The table holds calculated net spin moment per atom, formation energy and volume per atom of 10 crystals of three elements. Method: PBE+U. Program: VASP 6.6.1. No calculation is needed for the mean atomic mass. The formula gives it.

| crystal | net moment per atom (μB) | formation energy (eV/atom) | volume per atom (Å³) | mean atomic mass (u) |
|---|---|---|---|---|
| Eu6Ga4Pt13 (Im-3m) | 1.832 | -0.818 | 20.1 | 162 |
| Rb6Fe2O5 (Cm) | 0.000 | -1.442 | 23.8 | 54 |
| MgNi7O8 (P4/mmm) | 0.125 | -1.443 | 9.4 | 35 |
| Cr2TlO5 (Pmn2_1) | 0.000 | -1.683 | 17.3 | 49 |
| Fe2As2O7 (C2/m) | 0.000 | -1.690 | 12.8 | 34 |
| Mn5SbO8 (R-3m) | 0.286 | -2.024 | 12.6 | 37 |
| NbFeO3 (Cmcm) | 0.673 | -2.202 | 11.8 | 39 |
| Mg2Mn3O8 (Pmn2_1) | 0.692 | -2.260 | 10.6 | 26 |
| Al4CoO7 (C2/c) | 0.250 | -3.054 | 11.7 | 23 |
| NaCr2F7 (C2/c) | 0.000 | -3.061 | 13.0 | 26 |

A higher formation energy mostly goes with a higher mean atomic mass. Compare MgNi7O8 and NbFeO3. For MgNi7O8, the formation energy is -1.443 eV/atom, for NbFeO3 it is -2.202 eV/atom. So the formation energy of MgNi7O8 is higher. But the mean atomic mass of MgNi7O8, 35 u, is lower than that of NbFeO3, 39 u. The formation energy is highest for Eu6Ga4Pt13 (-0.818 eV/atom) and lowest for NaCr2F7 (-3.061 eV/atom).